### Results for point defects in crystals that contain oxygen: maximum gap near the Fermi level and maximum atomic spin moment

This table holds calculated maximum gap near the Fermi level and maximum atomic spin moment for 12 point defects in crystals that contain oxygen. The calculations used PBEsol and were run in Quantum ESPRESSO 7.5.

```
crystal	crystal structure	defect	max. gap near the Fermi level (eV)	max. spin moment of an atom (μB)
Ba3Sr3P4O16	C2/m	N-doped, cell of 26 atoms	4.116	0.45
CO2	P4_12_12	C vacancy, cell of 23 atoms	6.068	0.54
MgZnCdO3	P3m1	Cu-doped, cell of 24 atoms	0.217	0.59
AlGaIn2O6	R3	Pb-doped, cell of 40 atoms	1.093	0.14
ScNbSi2O8	I-4m2	Nb-on-Si antisite (site 1 of 2), cell of 36 atoms	2.802	0.14
ZrHfO4	P2_1/c	Zr vacancy, cell of 35 atoms	3.740	0.47
ScInSi2O7	C2	7.14% N	2.024	0.46
ZnCoO3	R-3	Ga-doped, cell of 40 atoms	0.508	0.64
TiZnO3	R3c	12.5% Al	2.873	0.15
TiPbBi2O6	R3	Li interstitial, cell of 31 atoms	0.843	0.06
La2ZnNiO6	R-3	La-on-Ni antisite, cell of 40 atoms	0.342	0.07
MgZn2O3	P-3m1	Zn vacancy, +3% biaxial strain in the (0001) plane, cell of 23 atoms	1.872	0.25
```

Of all crystals listed, Ga-doped ZnCoO3 has the largest maximum atomic spin moment (0.64 μB) and the Li interstitial in TiPbBi2O6 the smallest (0.06 μB). Knowing the maximum atomic spin moment of a crystal here says little about its maximum gap near the Fermi level.